For this exercise I calculated the minimum direct gaps of 13 crystals that contain gallium with TASK, running VASP, and collected the results in the table below. Before these calculations, I relaxed the crystal structures with a different method, r2SCAN. Unlike the other columns, the mean atomic mass needs no calculation beyond the formula.

```
crystal             mean atomic mass (u)  minimum direct gap (eV)
ScGaN2 (Pmmn)                      35.67                      2.4
ZnGa2SiN4 (I-42m)                  36.12                      3.7
ZnGa2GeN4 (I-42m)                  41.69                      2.7
GaN (wurtzite)                     41.87                      3.0
ZnGa2SnN4 (I-42m)                  47.45                      1.6
GaP (wurtzite)                     50.35                      2.3
AlGa2As3 (P3m1)                    65.20                      1.8
ZnGaCuSe3 (Cm)                     72.59                      1.0
GaInAsP (Pmm2)                     72.61                      1.3
GaIn2AsP2 (Cm)                     72.71                      1.5
GaIn2As2P (I-4m2)                  80.03                      1.1
Ca2GaCuTe4 (I-42m)                 90.48                      1.7
Zn2GaCuTe4 (I-42m)                 96.80                      1.6
```

The minimum direct gap ranges from 1.0 eV for ZnGaCuSe3 up to 3.7 eV for ZnGa2SiN4. As a rule, where the mean atomic mass is higher, the minimum direct gap is smaller. There are exceptions, such as Zn2GaCuTe4 and ZnGaCuSe3: Zn2GaCuTe4 has the higher mean atomic mass (96.80 u against 72.59 u), yet its minimum direct gap is larger (1.6 eV against 1.0 eV). The same happens with Ca2GaCuTe4 and GaInAsP. Although the mean atomic mass of Ca2GaCuTe4 is higher than that of GaInAsP (90.48 u and 72.61 u), the minimum direct gap of Ca2GaCuTe4 is larger: 1.7 eV compared with 1.3 eV. The mean atomic mass of ScGaN2 (35.67 u) is close to that of ZnGa2SiN4 (36.12 u). Their minimum direct gaps, 2.4 eV and 3.7 eV, differ clearly. I find a steady decrease in the minimum direct gap along ZnGa2SiN4 3.7 eV, ZnGa2GeN4 2.7 eV, ZnGa2SnN4 1.6 eV, a series in which just one element moves down a group. A mean minimum direct gap of 2.7 eV holds for the 5 crystals that contain nitrogen, and one of 1.5 eV for all others.